Formation energy and volume per atom of crystals of space group P4mm

This table covers 9 crystals of space group P4mm. For each crystal it gives the formation energy and volume per atom. The values come from calculations with LDA, run in SIESTA.

| crystal | formation energy (eV/atom) | volume per atom (Å³) |
|---|---|---|
| MgSnO3 | -2.03 | 13.4 |
| BaSrZrNbO6 | -3.57 | 13.5 |
| Zn4SnTe4Se | 0.11 | 25.2 |
| WSiGe | -0.19 | 14.0 |
| MgGeO3 | -2.18 | 11.0 |
| Zn3Ag3Au2 | -0.14 | 15.0 |
| AgAu3PtIr | 0.12 | 15.8 |
| WMoO6 | -2.40 | 13.6 |
| CoIrSb2O6 | -1.09 | 11.4 |

In most cases, the crystal with the larger volume per atom also has the higher formation energy. WMoO6 and CoIrSb2O6 go against this tendency. The volume per atom of WMoO6 is larger, at 13.6 Å³ against 11.4 Å³. Yet its formation energy is lower, at -2.40 eV/atom against -1.09 eV/atom. The mean volume per atom is 12.6 Å³ for the 5 crystals that contain oxygen. It is 17.5 Å³ for all other crystals. Zn4SnTe4Se has the largest volume per atom in the table, at 25.2 Å³. MgGeO3 has the smallest, at 11.0 Å³. In volume per atom, MgSnO3 and BaSrZrNbO6 hardly differ (13.4 Å³ and 13.5 Å³). In formation energy they differ clearly (-2.03 eV/atom and -3.57 eV/atom).